This table collects the substitution energy, maximum atomic spin moment and change in volume per atom of 7 point defects in crystals that contain aluminium. Each value was calculated in VASP with PBE+D3(BJ).

| crystal | crystal structure | defect | substitution energy (eV) | max. spin moment of an atom (μB) | change in volume (%) |
|---|---|---|---|---|---|
| Al4SeS3 | P3m1 | P-doped, cell of 32 atoms | 1.9 | 0.2 | −0.4 |
| AlBPN | P-6m2 | Zn-doped, cell of 36 atoms | 4.1 | 0.2 | −0.5 |
| Al2SeS | P-6m2 | Fe-doped, cell of 32 atoms | 2.1 | 2.8 | −0.8 |
| MgAl2SiO6 | P-3m1 | Au-doped, cell of 40 atoms | 8.7 | 0.5 | 1.9 |
| AlPS4 | P222 | F-doped, cell of 24 atoms | −2.0 | 0.2 | −1.4 |
| Al3NO3 | R-3m | C-doped, cell of 28 atoms | 5.0 | 0.4 | 1.4 |
| Al8Se7S | P3m1 | As-doped, cell of 64 atoms | 1.9 | 0.2 | −0.3 |

A crystal with a higher substitution energy usually also has a larger change in volume per atom, with some exceptions. One counterexample is Zn-doped AlBPN, whose substitution energy of 4.1 eV is higher than that of As-doped Al8Se7S (1.9 eV). Its change in volume per atom of −0.5 % is nevertheless smaller than the −0.3 % found for As-doped Al8Se7S. The mean substitution energy is 1.0 eV among the 4 crystals that contain sulfur and 5.9 eV among the others. Of all entries, Au-doped MgAl2SiO6 shows the highest substitution energy and F-doped AlPS4 the lowest, with values of 8.7 eV and −2.0 eV.

Each defect is neutral. Its energy is taken for atoms exchanged with the pure elements.